# Point defects in crystals that contain strontium: calculated distance to the site's neighbours and change in volume per atom

This table holds calculated values, not measured ones: the distance to the site's neighbours and change in volume per atom of 13 point defects in crystals that contain strontium, obtained with SevenNet-l3i5 in SevenNet.

```
crystal     crystal structure                      defect  mean distance to neighbours (Å)  change in volume (%)
SrPdPtAs2                Cmme  Ag-doped, cell of 30 atoms                           2.7012                 1.041
Ba2SrSn3O9              P-3m1   N-doped, cell of 30 atoms                           2.1185                 0.897
SrO                 rock salt                      25% Ag                           2.5584                -5.058
Sr2ZrRuO6                I4/m                     8.33% F                           2.1915                 1.165
Sr2TiSnO6                I4/m  Ga-doped, cell of 40 atoms                           2.0280                -1.152
SrCu2Sb2                 Cmme  Si-doped, cell of 30 atoms                           2.3764                -1.672
Sr2MgReO6               Fm-3m   F-doped, cell of 40 atoms                           2.0826                 0.550
Sr2HfSnO6                C2/m  Pb-doped, cell of 40 atoms                           2.1564                 1.095
SrAgAs               P6_3/mmc  Mg-doped, cell of 24 atoms                           2.5837                 0.955
Sr2SnS4                  Ama2  Pb-doped, cell of 28 atoms                           2.5365                 0.455
BaSrHf2O6                Imm2                     16.7% F                           2.2903                 3.063
SrTiO3                 I4/mcm                      25% Bi                           2.8331                 2.619
SrCa2Cu3O6               Cmmm  Cl-doped, cell of 24 atoms                           2.2300                 5.501
```

I find the largest distance to the site's neighbours for SrTiO3 with 25% Bi, 2.8331 Å, and the smallest for Ga-doped Sr2TiSnO6, 2.0280 Å. There is no clear tendency linking the distances to the site's neighbours and the changes in volume per atom of these crystals. The distance to the site's neighbours of SrO with 25% Ag (2.5584 Å) is close to that of Pb-doped Sr2SnS4 (2.5365 Å). Their changes in volume per atom, however, differ clearly, at -5.058 % and 0.455 %.